## Effective hole mass, elastic constant C11 and Young's modulus of crystals that contain germanium

I calculated the effective hole mass, elastic constant C11 and Young's modulus of 6 crystals that contain germanium with GFN1-xTB, using tblite, and collected the results in the following table.

| crystal | hole mass (mₑ) | C11 (GPa) | Young's modulus (GPa) |
|---|---|---|---|
| SiGeC6 (P-4m2) | 0.7 | 576 | 510 |
| ZrSi4GeN8 (R3m) | 1.0 | 398 | 335 |
| Si3GeC4 (P3m1) | 0.9 | 380 | 314 |
| GeC (wurtzite) | 0.6 | 317 | 267 |
| Ge5PbC6 (P3m1) | 0.9 | 289 | 236 |
| GeC (zinc blende) | 0.4 | 266 | 265 |

Crystals with a higher Young's modulus tended to have a higher elastic constant C11 as well. The trend was broken by GeC (zinc blende) and Ge5PbC6: although the Young's modulus of GeC (zinc blende) (265 GPa) was higher than that of Ge5PbC6 (236 GPa), its elastic constant C11 (266 GPa) was lower than that of Ge5PbC6 (289 GPa). The highest Young's modulus in the table was found for SiGeC6, at 510 GPa, while the lowest Young's modulus was that of Ge5PbC6, at 236 GPa. The 3 crystals that contain silicon had a mean Young's modulus of 386 GPa, while the mean for the remaining crystals was 256 GPa.